**Crystals of space group P-62m that contain sulfur: lattice parameter a, density and formation energy**

Here are 9 crystals of space group P-62m that contain sulfur with their lattice parameter a, density and formation energy. These values come from PBE calculations run in CP2K. The mean atomic mass is listed for reference. It is fixed by the composition, not computed.

| crystal | a (Å) | mean atomic mass (u) | density (g/cm³) | formation energy (eV/atom) |
|---|---|---|---|---|
| NaS | 7.735 | 28 | 2.0 | -0.85 |
| LiY3Se2S3 | 9.186 | 59 | 2.8 | -1.54 |
| LiY3Te2S3 | 9.646 | 69 | 3.0 | -1.40 |
| Re3S3N2 | 6.626 | 85 | 11.0 | 0.72 |
| Re3P2S3 | 6.952 | 90 | 9.8 | 0.10 |
| Hf3As2S3 | 7.163 | 98 | 7.9 | -1.17 |
| Re3As2S3 | 6.997 | 101 | 10.2 | 0.27 |
| Re3Sb2S3 | 7.148 | 112 | 10.0 | 0.47 |
| Hf3Bi2S3 | 7.346 | 131 | 8.9 | -0.84 |

On the whole, formation energy and lattice parameter a move in opposite directions here. Where the formation energy is higher, the lattice parameter a is usually smaller. Compare Re3Sb2S3 with Re3P2S3. Although Re3Sb2S3 has the higher formation energy, 0.47 eV/atom against 0.10 eV/atom, its lattice parameter a of 7.148 Å is larger than that of Re3P2S3, 6.952 Å. The 4 crystals that contain rhenium have a mean lattice parameter a of 6.931 Å, and the rest have a mean of 8.215 Å. If you sort by lattice parameter a, LiY3Te2S3 comes out on top with 9.646 Å and Re3S3N2 at the bottom with 6.626 Å. In Re3P2S3 6.952 Å, Re3As2S3 6.997 Å, Re3Sb2S3 7.148 Å, one element is replaced by heavier members of the same group, and each step gives a larger value of the lattice parameter a.